Below are mean nearest-neighbour distance, band gap and density of 11 crystals that contain sodium. None of the values is measured. They were computed in the unnamed code with r2SCAN. The formula determines the mean atomic mass. No calculation was involved.

```
crystal       structure  mean atomic mass (u)  mean nearest-neighbour distance (Å)  band gap (eV)  density (g/cm³)
NaAu2       cubic Laves                 139.0                                 2.94            0.0            11.45
NaAu4Sb2           R-3m                 150.6                                 2.82            0.0            10.96
NaSrHg2         Heusler                 127.9                                 3.33            0.0             7.50
NaLaPb2O6        P4/mmm                  67.2                                 2.27            0.0             7.48
NaScZn4As4         P2/m                  62.9                                 2.55            0.2             5.36
NaSb2       cubic Laves                  88.8                                 3.36            0.0             4.89
NaCuO            I4/mmm                  34.2                                 2.00            1.7             3.81
Na2CdSi           F-43m                  46.6                                 2.98            0.0             3.80
Na3ScAs2           Cmmm                  44.0                                 2.78            0.0             2.45
NaS               P-62m                  27.5                                 2.50            1.2             2.05
NaO            P4_2/mmc                  19.5                                 2.11            0.0             2.03
```

NaSb2 has the largest mean nearest-neighbour distance in the table: 3.36 Å. NaCuO has the smallest: 2.00 Å. The mean nearest-neighbour distance and the mean atomic mass tend to rise together. Crystals with a larger mean nearest-neighbour distance mostly have a higher mean atomic mass. NaSb2 goes against this trend. Its mean nearest-neighbour distance is larger than that of NaAu4Sb2, 3.36 Å against 2.82 Å. Yet its mean atomic mass is lower, 88.8 u against 150.6 u. Na3ScAs2 and NaLaPb2O6 form another exception. Na3ScAs2 has the larger mean nearest-neighbour distance, at 2.78 Å against 2.27 Å. Yet its mean atomic mass is lower, at 44.0 u against 67.2 u. NaAu2 and Na2CdSi match closely in mean nearest-neighbour distance (2.94 Å, 2.98 Å). They part clearly in mean atomic mass (139.0 u, 46.6 u).